Calculated values of the defect formation energy and outward shift of the neighbours are presented for 11 point defects in crystals that contain silicon. The calculations were carried out with UPET 0.3.1 at the PET-OMAD-S level.

```
crystal	crystal structure	defect	defect formation energy (eV)	mean outward shift of neighbours (Å)
SiGeSn	Pm	Sn-on-Si antisite (next to 2 Ge, 1 Si and 1 Sn), cell of 24 atoms	0.08	0.17
HfTiSi2	Pmn2_1	Hf vacancy, cell of 31 atoms	3.50	-0.09
SiPbC2	R3m	Si-on-Pb antisite, −1% biaxial strain in the (0001) plane, cell of 28 atoms	-3.90	-0.28
Pd2Pt2Si3Ge	Pm	Pt vacancy (next to 2 Ge, 4 Pd and 4 Si), cell of 31 atoms	2.22	-0.08
Si3Ge3SnC	P3m1	Ge-on-Sn antisite, cell of 32 atoms	0.46	-0.12
Pt4SiGe3	Pm	Pt vacancy (site 1 of 4), cell of 31 atoms	1.35	-0.08
Si3Ge5Sn2	R3m	Si-on-Sn antisite (next to 4 Ge), cell of 30 atoms	-0.24	-0.18
TiSi2	Cmcm	Si-on-Ti antisite, cell of 30 atoms	2.14	0.01
Si7Ge	P-43m	Si vacancy (next to 4 Si), cell of 31 atoms	3.10	-0.39
Si4Ge2SnC3	P3m1	Si-on-C antisite (next to 3 Si and 1 Sn), cell of 30 atoms	-0.94	0.27
Si2GeC	R3m	Si-on-C antisite, cell of 28 atoms	-0.50	0.30
```

For the crystals listed, knowledge of the outward shift of the neighbours gives little indication of the defect formation energy. Of the crystals considered, the Hf vacancy in HfTiSi2 has the highest defect formation energy, at 3.50 eV, whereas the Si-on-Pb antisite in SiPbC2 has the lowest, at -3.90 eV.

Only neutral defects are considered, and their energies correspond to atoms being exchanged with the pure elements.